# Table of density of states near the Fermi level and work function for films with (100) faces that contain silver

I calculated the density of states near the Fermi level and work function of 12 films with (100) faces that contain silver with PBEsol in VASP, and the table below lists the results.

| crystal | crystal structure | film | DOS within 0.2 eV of the Fermi level (states/eV per atom) | work function (eV) |
|---|---|---|---|---|
| CaAg(100) | Cmcm | 6.1 Å | 0.57 | 3.284 |
| NiAg4AuSn2(100) | – | 9 Å, Au at the surface | 0.43 | 4.781 |
| NiCuAg4Sn2(100) | – | 9 Å, Cu at the surface | 0.46 | 4.697 |
| AgPd3(100) | I4/mmm | 3.9 Å | 1.46 | 5.059 |
| Sr3Zn3Ag4Au11(100) | – | 11 Å, Ag at the surface | 0.38 | 4.164 |
| Hf10Ag2Pd3(100) | – | 8 Å, Ag at the surface | 1.00 | 3.572 |
| MgAg3(100) | I4/mmm | 6.1 Å | 0.32 | 4.136 |
| CoAgSn2(100) | Pmn2_1 | 3.9 Å | 0.76 | 4.041 |
| Cu2AgAuSn2(100) | I4mm | 4.1 Å | 0.43 | 4.326 |
| CuAg2Sn(100) | P2_1/m | 14.6 Å | 0.30 | 4.401 |
| TiAg(100) | P4/nmm | 10.1 Å | 0.79 | 3.723 |
| CoAg2Sn(100) | P4/nmm | 4.1 Å | 1.09 | 4.363 |

I see no clear relation between the density of states near the Fermi level and the work function in this table.